Films with (10-10) faces compared by surface energy, mean nearest-neighbour distance, work function and density of states near the Fermi level

Computed with r2SCAN+D3(BJ)-ATM (unnamed code): surface energy, mean nearest-neighbour distance, work function and density of states near the Fermi level for 6 films with (10-10) faces.

```
crystal          crystal structure    film  surface energy (J/m²)  mean nearest-neighbour distance (Å)  work function (eV)  DOS within 0.2 eV of the Fermi level (states/eV per atom)
Al3Pt2(10-10)                P-3m1  10.9 Å                    2.3                                2.474                 4.8                                                        0.3
CuPd3Sn4(10-10)              P-3m1  10.7 Å                    1.2                                2.668                 4.4                                                        0.4
Ru2B3(10-10)              P6_3/mmc   7.5 Å                    2.9                                1.994                 5.0                                                        0.4
MoN(10-10)                P6_3/mmc   4.9 Å                    2.3                                2.073                 4.5                                                        0.4
Ir3W(10-10)               P6_3/mmc   9.5 Å                    3.4                                2.660                 5.1                                                        0.6
NbS(10-10)               NiAs type  11.3 Å                    1.1                                2.445                 4.1                                                        0.6
```

CuPd3Sn4(10-10) tops the table in mean nearest-neighbour distance with 2.668 Å, while Ru2B3(10-10) sits at the bottom with 1.994 Å. In this set, the surface energy shows no clear trend with the mean nearest-neighbour distance.